Using the unnamed code, the maximum atomic spin moment, gap between filled and empty levels and outward shift of the neighbours of the 8 germanium vacancies collected in this table were computed with PBEsol.

| crystal | crystal structure | defect | max. spin moment of an atom (μB) | gap between filled and empty levels (eV) | mean outward shift of neighbours (Å) |
|---|---|---|---|---|---|
| LiGe2N3 | Cmc2_1 | Ge vacancy, cell of 35 atoms | 1.001 | 0.09 | 0.134 |
| TiGeO4 | Cmmm | Ge vacancy, cell of 23 atoms | 0.849 | 0.11 | 0.201 |
| GeO2 | P3_221 | Ge vacancy, cell of 26 atoms | 0.837 | 0.34 | −0.207 |
| Sr3GeO5 | P-43m | Ge vacancy, cell of 35 atoms | 0.594 | 0.66 | 0.395 |
| SiGe4SnN8 | I-4 | Ge vacancy, cell of 27 atoms | 0.568 | 0.00 | 0.055 |
| Si2Ge3SnN8 | R3m | Ge vacancy, cell of 27 atoms | 0.503 | 0.00 | 0.143 |
| Si3Ge3N8 | C2 | Ge vacancy (site 2 of 2), cell of 27 atoms | 0.434 | 0.00 | 0.069 |
| Ge15Sn | P3m1 | Ge vacancy (site 3 of 15), cell of 47 atoms | 0.005 | 0.00 | −0.451 |

The 3 crystals that contain oxygen have a mean gap between filled and empty levels of 0.37 eV, compared with 0.02 eV for the rest. Moving to entries with a larger gap between filled and empty levels, one usually finds that the maximum atomic spin moment is larger as well. This does not hold for the Ge vacancy in Sr3GeO5 compared with the Ge vacancy in LiGe2N3. With a larger gap between filled and empty levels, 0.66 eV versus 0.09 eV, the Ge vacancy in Sr3GeO5 nonetheless has a smaller maximum atomic spin moment, 0.594 μB versus 1.001 μB.